# Calculated effective electron mass and lattice parameter a for crystals of space group I4_1/amd that contain oxygen

For 6 crystals of space group I4_1/amd that contain oxygen, the effective electron mass and lattice parameter a were obtained from SCAN calculations carried out in VASP, and the results are compiled below.

| crystal | electron mass (mₑ) | a (Å) |
|---|---|---|
| ZrO2 | 0.64 | 4.01 |
| TiO2 | 0.62 | 3.78 |
| HfO2 | 0.60 | 3.96 |
| SiO2 | 0.42 | 3.48 |
| LiInO2 | 0.30 | 4.32 |
| SnO2 | 0.24 | 4.00 |

The lattice parameters a range from 3.48 Å for SiO2 to 4.32 Å for LiInO2. Within this table, the lattice parameter a shows no systematic dependence on the effective electron mass. The lattice parameter a neither rises nor falls consistently in the series TiO2 3.78 Å, ZrO2 4.01 Å, HfO2 3.96 Å, which differs only in one element taken from successive periods of the same group.